Effective electron mass, mean nearest-neighbour distance and formation energy for crystals that contain titanium, as calculated

The table below lists the effective electron mass, mean nearest-neighbour distance and formation energy of 11 crystals that contain titanium, all calculated with r2SCAN in VASP 6.6.1.

| crystal | structure | electron mass (mₑ) | mean nearest-neighbour distance (Å) | formation energy (eV/atom) |
|---|---|---|---|---|
| Ba3Hf2TiO9 | P-3m1 | 0.8 | 2.200 | -3.6505 |
| La2MgTiO6 | R-3 | 2.3 | 2.056 | -3.6251 |
| Sr2HfTiO6 | Pmm2 | 1.3 | 2.103 | -3.5943 |
| Sc2Ti2O7 | Fd-3m | 1.2 | 1.987 | -3.5324 |
| Ti2SiGeO8 | C2/m | 0.7 | 1.843 | -2.8379 |
| ScTi2AuO6 | I-42m | 0.6 | 2.040 | -2.6877 |
| LiZrTiBiO6 | Cm | 2.2 | 1.945 | -2.6782 |
| HfTi2Pb3O9 | P-3m1 | 0.7 | 2.103 | -2.6534 |
| Ti3Cd2O8 | R-3m | 0.5 | 1.988 | -2.6351 |
| MgTiN2 | I-42d | 0.8 | 1.970 | -1.4896 |
| HfTiSe4 | P2_1 | 0.8 | 2.582 | -1.2456 |

If we sort the crystals by formation energy, their mean nearest-neighbour distance follows no clear pattern. Of all the crystals in the table, HfTiSe4 has the largest mean nearest-neighbour distance, 2.582 Å, and Ti2SiGeO8 the smallest, 1.843 Å.